Table of volume per atom and density, crystals that contain manganese

This table covers 12 crystals that contain manganese. The columns give volume per atom and density, calculated with MACE-MPA-0+D3(BJ) in MACE. The mean atomic mass is not a calculated result. It follows from the formula.

```
crystal     structure  volume per atom (Å³)  mean atomic mass (u)  density (g/cm³)
LiMnO2            P-1                 9.552                  23.5             4.08
K2MnS2           Ibam                26.766                  39.5             2.45
MnBi2Te4         R-3m                30.519                 140.5             7.64
BaMnO3       P6_3/mmc                14.129                  48.1             5.65
Sr2TiMnO6       Fm-3m                11.602                  37.4             5.35
BaSrMn2O6       P-6m2                13.476                  43.1             5.31
BaMgMnO3         Imm2                14.063                  44.1             5.21
Ca3Mn2O7         Cmcm                11.403                  28.5             4.15
La2MnZnO6         R-3                12.020                  49.4             6.83
CsRbMnHgF6   P4_2/mmc                17.829                  58.8             5.48
MnCdS2             Cm                23.175                  57.9             4.15
MnZnPCl           R3m                21.978                  46.7             3.53
```

Sorted by mean atomic mass, the crystals show a mostly rising volume per atom. A crystal with a higher mean atomic mass usually has a larger volume per atom. Compare La2MnZnO6 and K2MnS2. For La2MnZnO6, the mean atomic mass is 49.4 u, for K2MnS2 it is 39.5 u. So the mean atomic mass of La2MnZnO6 is higher. But the volume per atom of La2MnZnO6, 12.020 Å³, is smaller than that of K2MnS2, 26.766 Å³. The mean volume per atom is 12.321 Å³ for the 7 crystals that contain oxygen. It is 24.053 Å³ for the rest. The volume per atom is largest for MnBi2Te4 (30.519 Å³) and smallest for LiMnO2 (9.552 Å³).